# Crystals with the fluorite structure: computed lattice parameter a and density

We calculated the lattice parameter a and density of 15 crystals with the fluorite structure. The method was SCAN, and the program was VASP. The results are in the table.

```
crystal  a (Å)  density (g/cm³)
RuSi2     5.62             5.89
HgF2      5.55             9.28
HfO2      5.02            11.08
HfSe2     6.50             8.13
PbH2      5.58             7.98
PtSn2     6.42            10.88
ZrO2      5.09             6.22
BaH2      6.35             3.62
CdH2      5.05             5.91
CaBr2     7.12             3.69
IrSn2     6.30            11.43
PO2       4.72             3.99
BaF2      6.17             4.95
HfS2      6.18             6.83
SrH2      5.85             2.98
```

The lattice parameter a ranged from 4.72 Å for PO2 to 7.12 Å for CaBr2. No clear pattern connected lattice parameter a with density among these crystals. Compare RuSi2 with HgF2. Their lattice parameter a values were close, 5.62 Å and 5.55 Å. Their density values, 5.89 g/cm³ and 9.28 g/cm³, were clearly apart. The 3 crystals that contain oxygen had a mean lattice parameter a of 4.94 Å. The others averaged 6.06 Å.